The table lists the distance to the site's neighbours and change in volume per atom of 12 point defects in crystals that contain indium, calculated with PBEsol in CP2K.

| crystal | crystal structure | defect | mean distance to neighbours (Å) | change in volume (%) |
|---|---|---|---|---|
| Ga3InN4 | P3m1 | 16.7% Sn | 2.19 | 5.553 |
| In2Pd3PCl | R3m | S-doped, cell of 28 atoms | 2.31 | 0.306 |
| CuInS2 | I-42d | 12.5% Li | 2.40 | −1.566 |
| Ga3In2As5 | R3m | Zn-doped, cell of 30 atoms | 2.44 | −2.004 |
| InAs | wurtzite | Ga-doped, cell of 36 atoms | 2.51 | −1.169 |
| Ga2In3As3P2 | R3m | 16.7% Si | 2.53 | −0.588 |
| InSb | zinc blende | P-doped, cell of 32 atoms | 2.61 | −2.012 |
| AlInSbAs | P3m1 | Ga-doped, cell of 36 atoms | 2.62 | −0.116 |
| In3SbAsP | Pm | 16.7% Cd | 2.63 | −0.880 |
| InNi3Sn2 | P6/mmm | Mg-doped, cell of 36 atoms | 2.66 | −0.224 |
| Ga3InSb4 | P-43m | Cd-doped, cell of 32 atoms | 2.76 | −0.378 |
| InMo3Te3 | P6_3/m | Zn-doped, cell of 28 atoms | 3.48 | −1.159 |

Sorting by the change in volume per atom leaves the distance to the site's neighbours without any clear pattern. Nearly equal changes in volume per atom, −1.169 % for Ga-doped InAs and −1.159 % for Zn-doped InMo3Te3, come with distances to the site's neighbours that differ clearly, 2.51 Å and 3.48 Å.